Crystals that contain vanadium: calculated density, formation energy and volume per atom

This table covers 14 crystals that contain vanadium. The columns give density, formation energy and volume per atom, calculated with PBEsol using VASP. The mean atomic mass is not a result of the calculations. It follows from the formula.

| crystal | structure | density (g/cm³) | mean atomic mass (u) | formation energy (eV/atom) | volume per atom (Å³) |
|---|---|---|---|---|---|
| TaVSe5 | Pmc2_1 | 6.2 | 89.5 | -0.3270 | 23.85 |
| TiVNiGe | Pmn2_1 | 7.1 | 57.5 | -0.3750 | 13.36 |
| VPt4 | I4/m | 19.0 | 166.3 | -0.3784 | 14.51 |
| VAgS3 | R3c | 4.7 | 51.0 | -0.4264 | 17.83 |
| Ti2Ta2NbVSi12 | C2 | 6.2 | 52.1 | -0.6281 | 13.87 |
| NbV3Se8 | C2/m | 6.3 | 73.1 | -0.6502 | 19.14 |
| Ti2Ta2NbVC6 | Amm2 | 9.0 | 56.1 | -0.7280 | 10.33 |
| Hf2TiVN4 | I4/mmm | 10.3 | 64.0 | -1.7241 | 10.32 |
| NbVMn2O6 | R3 | 5.4 | 35.0 | -2.0389 | 10.78 |
| V2O5 | Pmm2 | 4.1 | 26.0 | -2.1972 | 10.44 |
| Mg3VO4 | Pm-3m | 4.2 | 23.5 | -2.5175 | 9.40 |
| TaVO5 | Pm | 6.0 | 44.6 | -2.5511 | 12.33 |
| TiVO4 | I4_1md | 4.5 | 27.1 | -2.7887 | 10.04 |
| SmVO3 | cubic perovskite | 7.5 | 49.9 | -2.9505 | 10.97 |

TaVSe5 has the largest volume per atom in the table, at 23.85 Å³. Mg3VO4 has the smallest, at 9.40 Å³. On the whole, the volume per atom follows the formation energy upward. TiVNiGe and NbV3Se8 go against the tendency. The formation energy is higher for TiVNiGe, at -0.3750 eV/atom against -0.6502 eV/atom. Its volume per atom is still smaller, at 13.36 Å³ against 19.14 Å³. The 6 crystals that contain oxygen have a mean volume per atom of 10.66 Å³. The others average 15.40 Å³.